Listed below are 13 crystals that contain chlorine and their volume per atom and band gap, each computed in VASP with PBE.

```
crystal   structure  volume per atom (Å³)  band gap (eV)
AgCl          P-3m1                  22.1            0.9
NaCl         I4_1md                  23.3            4.5
Ag3Cl    Cu3Au type                  19.2            0.0
Mg2Cl          Immm                  24.3            0.0
KCl        P6_3/mmc                  39.8            4.7
NaCl          P-62m                  23.7            4.4
K4Cl3         P-6m2                  48.1            0.0
ZnInCl4      P4/mmm                  23.7            0.0
GeCl2          P6mm                  37.5            0.0
CsCl      CsCl type                  37.2            5.0
ZnCl4        P6/mmm                  49.6            1.0
RbCl      CsCl type                  32.0            4.8
SiCl      rock salt                  23.4            0.0
```

No tendency linking the volume per atom to the band gap could be identified from these data.